Using GPAW at the PBE+D3(BJ) level, we computed the defect formation energy and maximum shift of a host atom of 9 point defects in crystals that contain tellurium. The table collects these results.

```json
[
  {"crystal": "Mo2TeSeS2", "crystal structure": "P3m1", "defect": "S vacancy (site 2 of 2), cell of 23 atoms", "defect formation energy (eV)": 3.6, "max. shift of a host atom (Å)": 0.075},
  {"crystal": "Ga4Te2SeS", "crystal structure": "P3m1", "defect": "Se vacancy (site 1 of 2), cell of 47 atoms", "defect formation energy (eV)": 3.1, "max. shift of a host atom (Å)": 0.397},
  {"crystal": "Ga4TeSeS2", "crystal structure": "P3m1", "defect": "Te-on-Ga antisite (site 4 of 4), cell of 32 atoms", "defect formation energy (eV)": 3.1, "max. shift of a host atom (Å)": 0.359},
  {"crystal": "ZnSiGe2Te2", "crystal structure": "R3m", "defect": "Ge vacancy (next to 3 Ge and 1 Zn), cell of 23 atoms", "defect formation energy (eV)": 1.4, "max. shift of a host atom (Å)": 0.496},
  {"crystal": "Mo2TeSe2S", "crystal structure": "P3m1", "defect": "Se vacancy (site 1 of 2), cell of 23 atoms", "defect formation energy (eV)": 3.2, "max. shift of a host atom (Å)": 0.053},
  {"crystal": "Hf2TeSeS2", "crystal structure": "P3m1", "defect": "S vacancy (site 4 of 4), cell of 35 atoms", "defect formation energy (eV)": 4.3, "max. shift of a host atom (Å)": 0.334},
  {"crystal": "W4TeSe7", "crystal structure": "P3m1", "defect": "Te-on-W antisite (site 3 of 4), cell of 36 atoms", "defect formation energy (eV)": 4.2, "max. shift of a host atom (Å)": 0.542},
  {"crystal": "SnTeS", "crystal structure": "P3m1", "defect": "H interstitial, cell of 25 atoms", "defect formation energy (eV)": 0.5, "max. shift of a host atom (Å)": 0.171},
  {"crystal": "Mo4Te2Se3S3", "crystal structure": "P3m1", "defect": "Te-on-Se antisite (site 1 of 3), cell of 36 atoms", "defect formation energy (eV)": 0.7, "max. shift of a host atom (Å)": 0.073}
]
```

The defect formation energy ranges from 0.5 eV for the H interstitial in SnTeS to 4.3 eV for the S vacancy in Hf2TeSeS2. We looked for a link between the defect formation energy and the maximum shift of a host atom in this table and found none that is clear.

All defects here are neutral. Their energies refer to atoms exchanged with the pure elements.